Values of mean nearest-neighbour distance and surface energy for 14 films with (010) faces that contain molybdenum follow. They were calculated with EAM in LAMMPS 22 Jul 2025.

```
crystal,crystal structure,film,mean nearest-neighbour distance (Å),surface energy (J/m²)
W2Mo(010),Fmmm,6.7 Å,2.72,2.4
Ta2WMo2(010),Cm,6.8 Å,2.73,2.2
WMo(010),Cmmm,11.3 Å,2.72,2.4
W5Mo(010),Cmmm,20.2 Å,2.73,2.6
AlMo3(010),Immm,8.8 Å,2.72,1.7
TaW2Mo(010),Cmm2,6.8 Å,2.73,2.3
WMo3(010),Immm,4.4 Å,2.69,2.3
Ta3Mo2(010),Fmmm,4.6 Å,2.73,2.0
TiMo2(010),P2_1/m,6.6 Å,2.71,1.9
WMo4(010),Fmmm,4.4 Å,2.69,2.2
WMo2(010),Fmmm,11.1 Å,2.72,2.3
W4Mo(010),Fmmm,4.5 Å,2.70,2.5
Ta2Mo3(010),Fmmm,6.9 Å,2.74,2.1
TiMo(010),Cmmm,14.0 Å,2.76,1.8
```

Across the table, mean nearest-neighbour distance and surface energy vary without a clear relation.